Table of crystals that contain rubidium with their band gap and density

Here we compare 10 crystals that contain rubidium by their band gap and density. All values come from calculations with PBE in VASP.

| crystal | band gap (eV) | density (g/cm³) |
|---|---|---|
| RbBi2 (cubic Laves) | 0.000 | 7.278 |
| CsRbW4O12 (F-43m) | 0.000 | 6.710 |
| CsRbPdBiAs (Amm2) | 0.534 | 5.372 |
| RbBiS2 (R-3m) | 1.352 | 5.054 |
| RbTe2O6 (Fd-3m) | 0.000 | 4.983 |
| Cs5RbBr2O2 (I4/mmm) | 0.292 | 3.929 |
| Rb2GeF6 (Fm-3m) | 5.944 | 3.562 |
| RbKCd2O3 (R-3m) | 0.000 | 3.151 |
| Rb2PdCl4 (P4/mmm) | 1.598 | 2.893 |
| RbNa3O12 (I-42m) | 0.000 | 2.478 |

Of all entries, RbBi2 has the highest density, at 7.278 g/cm³, and RbNa3O12 the lowest density, at 2.478 g/cm³. Knowing the density of a crystal in this table tells us little about its band gap. Splitting the table, we find a mean density of 5.901 g/cm³ for the 3 crystals that contain bismuth and of 3.958 g/cm³ for all others.

PBE usually gives volumes slightly larger than measured, and so densities slightly too low.